Fermi velocity and density of states near the Fermi level of crystals of four elements

The table below gives the calculated Fermi velocity and density of states near the Fermi level of 7 crystals of four elements, obtained with PBEsol in GPAW. All structures were relaxed with rev-vdW-DF2 before these calculations. Unlike the other columns, the mean atomic mass comes straight from the formula rather than from the calculations.

| crystal | mean Fermi velocity (×10⁵ m/s) | mean atomic mass (u) | DOS within 0.2 eV of the Fermi level (states/eV per atom) |
|---|---|---|---|
| SnPbPF (Amm2) | 5.0 | 94 | 0.242 |
| SnPbSbF (Amm2) | 6.1 | 117 | 0.417 |
| CoNiPI (P3m1) | 3.0 | 69 | 0.734 |
| CoNiSbI (P3m1) | 2.3 | 92 | 0.799 |
| FePdAsCl (Pmm2) | 2.0 | 68 | 0.864 |
| CoNiAsI (P3m1) | 3.1 | 80 | 0.866 |
| FeNiAsCl (Pmm2) | 1.6 | 56 | 0.975 |

FeNiAsCl has the highest density of states near the Fermi level in the table (0.975 states/eV per atom), and SnPbPF the lowest density of states near the Fermi level (0.242 states/eV per atom). In most cases a crystal with a higher mean atomic mass has a lower density of states near the Fermi level. One exception is SnPbSbF, whose mean atomic mass of 117 u is higher than the 94 u of SnPbPF, whilst its density of states near the Fermi level, 0.417 states/eV per atom, is higher than 0.242 states/eV per atom. In CoNiPI 0.734 states/eV per atom, CoNiAsI 0.866 states/eV per atom, CoNiSbI 0.799 states/eV per atom, where one element moves down its group, the density of states near the Fermi level shows no steady trend. The mean density of states near the Fermi level is 0.902 states/eV per atom for the 3 crystals that contain arsenic and 0.548 states/eV per atom for the others.